This table gives calculated values of the change in volume per atom and distance to the site's neighbours for 11 point defects in crystals that contain germanium, with every calculation done in GPAW at the PBE level.

```
crystal      crystal structure                                                               defect  change in volume (%)  mean distance to neighbours (Å)
Si5Ge6Sn                  P3m1                                                              16.7% C                 −8.62                            2.207
Si3Ge3N8                    R3                                            S-doped, cell of 28 atoms                  4.96                            2.256
Si7Ge                    P-43m                                            P-doped, cell of 64 atoms                 −0.63                            2.366
Ge2TeS                      Pm  Al-doped, +0.8% biaxial strain in the (001) plane, cell of 32 atoms                 −2.37                            2.391
Si5Ge3                    P3m1                                           Ga-doped, cell of 32 atoms                  0.10                            2.421
Si6GeSn5                  P3m1                                           Ga-doped, cell of 36 atoms                 −1.33                            2.511
Si5Ge7                    P3m1                                           As-doped, cell of 36 atoms                  1.37                            2.539
Ni3PtSi2Ge2               P4mm                        25% Al, −1% biaxial strain in the (001) plane                  0.47                            2.627
SiGe2Sn3                  P3m1                                                              12.5% P                  0.29                            2.662
Ge                    P6_3/mmc                                                             12.5% In                  5.41                            2.678
GeS                        R3m                       25% Sb, −3% biaxial strain in the (0001) plane                 12.23                            2.743
```

The two ends of the range of distance to the site's neighbours are GeS with 25% Sb, with the largest distance to the site's neighbours of 2.743 Å, and Si5Ge6Sn with 16.7% C, with the smallest distance to the site's neighbours of 2.207 Å. There is a tendency in the table for a larger change in volume per atom to go together with a larger distance to the site's neighbours, even if not every crystal fits it. When S-doped Si3Ge3N8 and Ga-doped Si6GeSn5 are compared, the tendency is reversed: S-doped Si3Ge3N8 has the larger change in volume per atom, 4.96 % against −1.33 %, yet its distance to the site's neighbours is smaller, 2.256 Å against 2.511 Å. The 8 crystals that contain silicon have a mean distance to the site's neighbours of 2.449 Å, compared with 2.604 Å for the rest.